## Calculated minimum direct gaps of crystals that contain hafnium

For 19 crystals that contain hafnium, the minimum direct gaps given below were calculated with AM05 in VASP. The crystal structures had been relaxed beforehand with PBEsol. The column of mean atomic mass is fixed by the composition and does not depend on the calculations.

```json
[
  {"crystal": "Ba2HfTiO6", "structure": "P4/mmm", "minimum direct gap (eV)": 1.9, "mean atomic mass (u)": 59.70},
  {"crystal": "SrHfS3", "structure": "P4mm", "minimum direct gap (eV)": 1.2, "mean atomic mass (u)": 72.46},
  {"crystal": "Hf2SnPb3O9", "structure": "P4/mmm", "minimum direct gap (eV)": 2.5, "mean atomic mass (u)": 82.75},
  {"crystal": "SrSc2HfO6", "structure": "R32", "minimum direct gap (eV)": 2.9, "mean atomic mass (u)": 45.20},
  {"crystal": "ZrHf3O8", "structure": "Amm2", "minimum direct gap (eV)": 4.5, "mean atomic mass (u)": 62.89},
  {"crystal": "ZrHfTi2O8", "structure": "Pmm2", "minimum direct gap (eV)": 2.2, "mean atomic mass (u)": 41.12},
  {"crystal": "Hf3N2O3", "structure": "Cmc2_1", "minimum direct gap (eV)": 3.3, "mean atomic mass (u)": 76.44},
  {"crystal": "ZrHfPb2O6", "structure": "P4/mmm", "minimum direct gap (eV)": 2.4, "mean atomic mass (u)": 78.01},
  {"crystal": "ZrHfGe2O6", "structure": "P4/mmm", "minimum direct gap (eV)": 1.5, "mean atomic mass (u)": 51.10},
  {"crystal": "MgHfTiO5", "structure": "Amm2", "minimum direct gap (eV)": 3.2, "mean atomic mass (u)": 41.33},
  {"crystal": "HfTiPb2O6", "structure": "I4mm", "minimum direct gap (eV)": 2.6, "mean atomic mass (u)": 73.68},
  {"crystal": "BaSrHf2O6", "structure": "P4/mmm", "minimum direct gap (eV)": 3.9, "mean atomic mass (u)": 67.79},
  {"crystal": "Hf2SiPbO8", "structure": "P3m1", "minimum direct gap (eV)": 1.3, "mean atomic mass (u)": 60.02},
  {"crystal": "SrHfSe3", "structure": "P4mm", "minimum direct gap (eV)": 1.0, "mean atomic mass (u)": 100.60},
  {"crystal": "HfSiGeSnO8", "structure": "Pmmm", "minimum direct gap (eV)": 1.4, "mean atomic mass (u)": 43.83},
  {"crystal": "Sr2ZrHfO6", "structure": "P4/mmm", "minimum direct gap (eV)": 3.7, "mean atomic mass (u)": 54.09},
  {"crystal": "HfSnPb2O6", "structure": "I4mm", "minimum direct gap (eV)": 2.7, "mean atomic mass (u)": 80.76},
  {"crystal": "HfCdB2O6", "structure": "R-3", "minimum direct gap (eV)": 4.5, "mean atomic mass (u)": 40.85},
  {"crystal": "SrHfO3", "structure": "P6_3/mmc", "minimum direct gap (eV)": 3.7, "mean atomic mass (u)": 62.82}
]
```

Ranked by mean atomic mass, the crystals show no orderly sequence in minimum direct gap. The mean atomic mass is 41.12 u for ZrHfTi2O8 and 40.85 u for HfCdB2O6, nearly equal, whereas the minimum direct gap is clearly different at 2.2 eV and 4.5 eV respectively.